This table gives band gaps for 15 crystals of space group C2/m. Calculations done in GPAW 26.7.0 at the HSE06@PBE level. Crystal structures: relaxed with r2SCAN+D3(BJ) first. The values here were calculated on those. Mean atomic mass is not a calculated result. It follows from the formula.

```json
[
  {"crystal": "AlB3N4", "mean atomic mass (u)": 14.4, "band gap (eV)": 4.11},
  {"crystal": "SiCl3", "mean atomic mass (u)": 33.6, "band gap (eV)": 6.11},
  {"crystal": "AlSe", "mean atomic mass (u)": 53.0, "band gap (eV)": 1.92},
  {"crystal": "ZrSn2S6", "mean atomic mass (u)": 57.9, "band gap (eV)": 1.56},
  {"crystal": "Zr3HfS8", "mean atomic mass (u)": 59.1, "band gap (eV)": 1.86},
  {"crystal": "Ga2SeS", "mean atomic mass (u)": 62.6, "band gap (eV)": 2.01},
  {"crystal": "Zn3Bi2S2Cl8", "mean atomic mass (u)": 64.1, "band gap (eV)": 3.70},
  {"crystal": "Cd3Bi2S2Cl8", "mean atomic mass (u)": 73.5, "band gap (eV)": 3.71},
  {"crystal": "Pt2SnS6", "mean atomic mass (u)": 77.9, "band gap (eV)": 1.82},
  {"crystal": "Hg3Bi2S2Cl8", "mean atomic mass (u)": 91.2, "band gap (eV)": 4.03},
  {"crystal": "ZrHf2Se6", "mean atomic mass (u)": 102.4, "band gap (eV)": 1.22},
  {"crystal": "ZrHf3Se8", "mean atomic mass (u)": 104.9, "band gap (eV)": 1.21},
  {"crystal": "As2Te3", "mean atomic mass (u)": 106.5, "band gap (eV)": 0.78},
  {"crystal": "TeI", "mean atomic mass (u)": 127.2, "band gap (eV)": 1.31},
  {"crystal": "Bi2Sb2Te5Se", "mean atomic mass (u)": 137.8, "band gap (eV)": 0.41}
]
```

Crystals with a higher mean atomic mass mostly have a smaller band gap. Not without exceptions. Hg3Bi2S2Cl8 and ZrSn2S6 go against this. Mean atomic mass: 91.2 u for Hg3Bi2S2Cl8, 57.9 u for ZrSn2S6. Band gap: 4.03 eV for Hg3Bi2S2Cl8, 1.56 eV for ZrSn2S6. So Hg3Bi2S2Cl8 has the higher mean atomic mass but the larger band gap.